**Computed values of gap between filled and empty levels and outward shift of the neighbours for selenium vacancies**

My calculations with GFN1-xTB in tblite gave the gap between filled and empty levels and outward shift of the neighbours of the 10 selenium vacancies shown in the table.

```
crystal   crystal structure                                              defect  gap between filled and empty levels (eV)  mean outward shift of neighbours (Å)
Ti3SnSe8                  –  Se vacancy (next to 3 Ti), sheet, cell of 35 atoms                                       0.0                                  0.42
ZrSe2                Pca2_1          Se vacancy (3-fold site), cell of 23 atoms                                       0.0                                  0.12
W2SeS3                 P3m1                        Se vacancy, cell of 23 atoms                                       0.3                                 −0.07
WSeS                 P6_3mc                        Se vacancy, cell of 23 atoms                                       0.2                                 −0.07
W2Se3S                P-3m1          Se vacancy (site 3 of 3), cell of 35 atoms                                       0.3                                 −0.13
W4Se7S                 P3m1          Se vacancy (site 6 of 7), cell of 35 atoms                                       0.6                                 −0.13
WMoSe2S2               P3m1          Se vacancy (site 4 of 4), cell of 35 atoms                                       0.1                                 −0.15
WMoSe4                P-6m2         Se vacancy (next to 3 Mo), cell of 23 atoms                                       0.3                                 −0.17
WMo3Se8               P-6m2          Se vacancy (site 1 of 4), cell of 35 atoms                                       0.5                                 −0.18
PtSe2                     –                 Se vacancy, sheet, cell of 35 atoms                                       0.7                                 −0.23
```

As far as I can see, the gap between filled and empty levels tends to be smaller where the outward shift of the neighbours is larger, with some exceptions. For the Se vacancy in W2SeS3 and the Se vacancy in WMoSe2S2, the relation is reversed. The outward shift of the neighbours of the Se vacancy in W2SeS3 is larger (−0.07 Å against −0.15 Å), but its gap between filled and empty levels is larger (0.3 eV against 0.1 eV). A further exception in my data is the Se vacancy in W4Se7S compared with the Se vacancy in WMoSe4. Although the outward shift of the neighbours of the Se vacancy in W4Se7S is larger (−0.13 Å, against −0.17 Å for the Se vacancy in WMoSe4), its gap between filled and empty levels is larger, at 0.6 eV compared with 0.3 eV.